This memo covers 8 tin-doped crystals. Their distance to the site's neighbours and change in volume per atom were calculated with CP2K 2026.2 using LDA, and the results are tabulated below.

\begin{tabular}{lrrrr}
\hline
crystal & crystal structure & defect & mean distance to neighbours (Å) & change in volume (\%) \\
\hline
Ge2BiSb3Te8 & P1 & Sn-doped, cell of 28 atoms & 3.08 & 0.40 \\
InBi & zinc blende & Sn-doped, cell of 32 atoms & 2.90 & 0.70 \\
GeSb2Te4 & R-3m & Sn-doped, cell of 28 atoms & 3.02 & 1.25 \\
GaInAs2 & R3m & Sn-doped, cell of 28 atoms & 2.64 & 1.46 \\
Si11Ge3 & Cm & Sn-doped, cell of 28 atoms & 2.52 & 1.60 \\
CaCd2P2 & P-3m1 & Sn-doped, cell of 30 atoms & 2.87 & 2.06 \\
CdP2 & Pna2\_1 & Sn-doped, cell of 24 atoms & 2.46 & 2.99 \\
ZnS & P6\_3mc & Sn-doped, cell of 32 atoms & 2.65 & 3.20 \\
\hline
\end{tabular}

A larger distance to the site's neighbours tends to go with a smaller change in volume per atom, although not in every case. This does not hold for every pair. Sn-doped CaCd2P2 has the larger distance to the site's neighbours (2.87 Å against 2.64 Å for Sn-doped GaInAs2), yet its change in volume per atom is larger: 2.06 % against 1.46 %. Although the distance to the site's neighbours of Sn-doped GaInAs2 (2.64 Å) is close to that of Sn-doped ZnS (2.65 Å), their changes in volume per atom differ markedly: 1.46 % against 3.20 %.